Each row is one of 7 crystals of three elements, with its volume per atom, density, density of states near the Fermi level and Fermi velocity as calculated with LDA in Quantum ESPRESSO. Here the method is LDA, which usually gives slightly smaller volumes than measured and therefore slightly high densities.

```
crystal     structure  volume per atom (Å³)  density (g/cm³)  DOS within 0.2 eV of the Fermi level (states/eV per atom)  mean Fermi velocity (×10⁵ m/s)
TaNbN            P3m1                13.076           12.185                                                      0.374                            6.47
Al2AsN          P-4m2                15.236            3.893                                                      0.236                            5.08
HfTaN2          P-6m2                10.643           15.112                                                      0.311                            5.06
AlCo2Mo        P4/mmm                11.524            8.674                                                      0.450                            4.03
NbCrGe           P3m1                14.987            8.034                                                      0.724                            3.42
NbRuSi   half-Heusler                16.426            7.483                                                      1.181                            3.30
Fe2CoNi        P4/mmm                10.573            9.004                                                      1.156                            2.40
```

Nothing in the table has a volume per atom above that of NbRuSi, 16.426 Å³, or below that of Fe2CoNi, 10.573 Å³. Most of the time, the crystal with the larger volume per atom is the one with the lower density.

Not every pair fits. With 13.076 Å³, TaNbN has a larger volume per atom than AlCo2Mo (11.524 Å³), and still its density of 12.185 g/cm³ is higher than that of AlCo2Mo, 8.674 g/cm³. The larger volume per atom of TaNbN would push its density down, but its atoms are heavier on average, 96.0 u against 60.2 u for AlCo2Mo. Density is mean atomic mass over volume per atom, so TaNbN ends up denser.